**Table of mean nearest-neighbour distance and lattice parameter c for crystals of space group C222 that contain antimony**

The 9 crystals of space group C222 that contain antimony in the table are listed with their mean nearest-neighbour distance and lattice parameter c. These were obtained from calculations with PET-OMat-S in UPET 0.3.1. The column of mean atomic mass is derived from the formula and is not a result of the calculations.

```json
[
  {"crystal": "ScGe2Sb3Te4Se4", "mean nearest-neighbour distance (Å)": 2.86, "c (Å)": 8.32, "mean atomic mass (u)": 98.7},
  {"crystal": "GaAlSb2", "mean nearest-neighbour distance (Å)": 2.88, "c (Å)": 7.92, "mean atomic mass (u)": 85.1},
  {"crystal": "InGe2Sb3Se8", "mean nearest-neighbour distance (Å)": 2.81, "c (Å)": 8.12, "mean atomic mass (u)": 89.8},
  {"crystal": "GaGe2Sb3Se8", "mean nearest-neighbour distance (Å)": 2.76, "c (Å)": 8.04, "mean atomic mass (u)": 86.6},
  {"crystal": "ScGe2Sb3Se8", "mean nearest-neighbour distance (Å)": 2.78, "c (Å)": 8.08, "mean atomic mass (u)": 84.8},
  {"crystal": "Sc2GeSnSb2Te8", "mean nearest-neighbour distance (Å)": 2.95, "c (Å)": 8.61, "mean atomic mass (u)": 110.4},
  {"crystal": "Al5InSb6", "mean nearest-neighbour distance (Å)": 2.71, "c (Å)": 6.30, "mean atomic mass (u)": 81.7},
  {"crystal": "Sc3Ge2SbTe4Se4", "mean nearest-neighbour distance (Å)": 2.81, "c (Å)": 8.12, "mean atomic mass (u)": 87.7},
  {"crystal": "Ga3SbAs2", "mean nearest-neighbour distance (Å)": 2.53, "c (Å)": 5.92, "mean atomic mass (u)": 80.1}
]
```

Crystals with a larger lattice parameter c mostly have a higher mean atomic mass as well. Compare ScGe2Sb3Se8 with GaAlSb2: the lattice parameter c is 8.08 Å and 7.92 Å, so ScGe2Sb3Se8 has the larger lattice parameter c. The mean atomic mass of ScGe2Sb3Se8 (84.8 u) is nevertheless lower than that of GaAlSb2 (85.1 u). For the 6 crystals that contain germanium, the lattice parameter c averages 8.21 Å, compared with 6.71 Å for all others. The lattice parameter c ranges from 5.92 Å for Ga3SbAs2 to 8.61 Å for Sc2GeSnSb2Te8.